# Crystals of three elements: calculated minimum direct gap, volume per atom and formation energy

The table lists 10 crystals of three elements with their minimum direct gap, volume per atom and formation energy, calculated with PBE+D3 in CP2K 2026.2. Only the mean atomic mass is taken from the formula. The other values are calculated.

| crystal | structure | minimum direct gap (eV) | volume per atom (Å³) | mean atomic mass (u) | formation energy (eV/atom) |
|---|---|---|---|---|---|
| Si3Bi2O9 | P6_3/m | 3.2 | 14.22 | 46.16 | -2.1604 |
| BiSbS3 | Cm | 0.5 | 25.38 | 85.38 | -0.3177 |
| MgCd2Se3 | I-4m2 | 1.1 | 28.15 | 81.01 | -0.8133 |
| Al3AsP2 | Imm2 | 1.6 | 21.32 | 36.30 | -0.5819 |
| MgZnSe2 | Cmmm | 1.7 | 25.91 | 61.91 | -0.8894 |
| Ca5Te4O | I4/mmm | 1.2 | 28.96 | 72.68 | -1.7989 |
| Si7SnC8 | P3m1 | 2.6 | 11.06 | 25.71 | -0.0274 |
| AlGa3O6 | Cm | 2.5 | 10.51 | 33.21 | -2.1611 |
| Al6Sb5As | Cm | 0.9 | 28.68 | 70.47 | -0.2147 |
| NaAgF2 | R-3m | 1.7 | 14.08 | 42.21 | -1.8434 |

Crystals with a higher mean atomic mass mostly have a larger volume per atom as well. BiSbS3 and Al6Sb5As go against this tendency: BiSbS3 has the higher mean atomic mass (85.38 u against 70.47 u), yet its volume per atom, 25.38 Å³, is smaller than that of Al6Sb5As, 28.68 Å³. Among these crystals, AlGa3O6 has the smallest volume per atom, 10.51 Å³, while that of Ca5Te4O is largest, 28.96 Å³.